For 12 crystals that contain lanthanum, minimum optical phonon frequency and elastic constant C11 were calculated with MACE-MPA-0 in MACE and are tabulated below.

```
crystal	structure	min. optical phonon at Γ (cm⁻¹)	C11 (GPa)
LaV2AgO6	P4/mmm	-173.4	254.50
KLaTa2O6	P4/mmm	-37.7	345.53
La2O3	P-3m1	91.1	182.66
La2YAl3O9	P4/mmm	-71.1	333.35
La2Al8Ru	P4/mmm	92.4	161.97
Li2LaCd	Heusler	70.8	35.60
La2AlGaO6	R-3	41.7	312.39
LaCeTeO2	I4mm	69.7	135.61
CaLaAlO4	I4mm	126.8	260.15
La5YO9	P3m1	47.2	182.91
La2ReO5	P4/n	62.9	213.24
LaB5C	P4mm	161.4	441.60
```

LaB5C has the highest minimum optical phonon frequency (161.4 cm⁻¹), LaV2AgO6 the lowest (-173.4 cm⁻¹). Elastic constant C11 and minimum optical phonon frequency show no clear relation in this table. Averaged over the 9 crystals that contain oxygen, the minimum optical phonon frequency is 17.5 cm⁻¹. The remaining crystals average 108.2 cm⁻¹. In the phonon table, a negative frequency stands for an imaginary one, which shows that the structure is not stable in this form.